**Volume per atom, density and formation energy for a set of crystals of four elements**

Table 1 lists the volume per atom, density and formation energy of 7 crystals of four elements, calculated at the PBEsol level with VASP. Only the mean atomic mass is derived from the formula, not from the calculations.

| crystal | volume per atom (Å³) | density (g/cm³) | formation energy (eV/atom) | mean atomic mass (u) |
|---|---|---|---|---|
| SrEuAu2As2 (P-3m1) | 23.301 | 9.304 | −0.9447 | 131 |
| PdIrSiGe (Pmn2_1) | 14.921 | 11.111 | −0.5729 | 100 |
| Sr2LiAuO4 (P4/mmm) | 13.723 | 6.703 | −1.9918 | 55 |
| Ba2SrNb3O9 (Cmmm) | 13.317 | 6.526 | −3.0022 | 52 |
| KLaZr2O6 (Pmm2) | 14.044 | 5.397 | −3.3058 | 46 |
| LaScAl2O6 (I-42m) | 10.106 | 5.485 | −3.3217 | 33 |
| ScAlCu2O4 (C2/m) | 11.290 | 4.836 | −2.2471 | 33 |

At 23.301 Å³, the volume per atom of SrEuAu2As2 is the largest in the table. That of LaScAl2O6, 10.106 Å³, is the smallest. There is a clear tendency for the volume per atom to be larger in crystals whose mean atomic mass is higher. One departure from this trend involves Sr2LiAuO4 and KLaZr2O6: although the mean atomic mass of Sr2LiAuO4 is higher (55 u versus 46 u), its volume per atom, 13.723 Å³, is smaller than that of KLaZr2O6, 14.044 Å³.